### Crystals that contain copper: volumes per atom

Take 10 crystals that contain copper. Their volumes per atom were worked out with MACE-MPA-0 in MACE, and that is what the table shows. Keep in mind that the mean atomic mass is fixed by the formula and isn't calculated.

| crystal | structure | volume per atom (Å³) | mean atomic mass (u) |
|---|---|---|---|
| CuRuBC | Amm2 | 9.25 | 47 |
| AlCuIr | Pmmm | 16.49 | 94 |
| CaCuO2 | P4/mmm | 12.10 | 34 |
| Li4NbCu3O8 | C2/m | 9.99 | 27 |
| CdCuS2 | P-4m2 | 21.70 | 60 |
| Co5Cu2Ag | Pm | 12.12 | 66 |
| HfCu2Se3 | C2/m | 21.55 | 90 |
| SrCu3O4 | P4/mmm | 13.84 | 43 |
| Al2CuAg2Ir | P-4m2 | 18.24 | 88 |
| ZnCu2GeTe4 | Ama2 | 28.34 | 97 |

The volume per atom and the mean atomic mass go the same way on the whole, in that the larger the one, the higher the other, as a rule rather than without fail. The tendency does not hold for every pair. CdCuS2 has the larger volume per atom (21.70 Å³ against 16.49 Å³ for AlCuIr), yet its mean atomic mass of 60 u is lower than that of AlCuIr, at 94 u.

CaCuO2 and Co5Cu2Ag have nearly the same volume per atom, 12.10 Å³ and 12.12 Å³, yet their mean atomic masses are clearly apart, at 34 u and 66 u. Averaged over the 3 crystals that contain oxygen, the volume per atom is 11.98 Å³. For the remaining ones it is 18.24 Å³.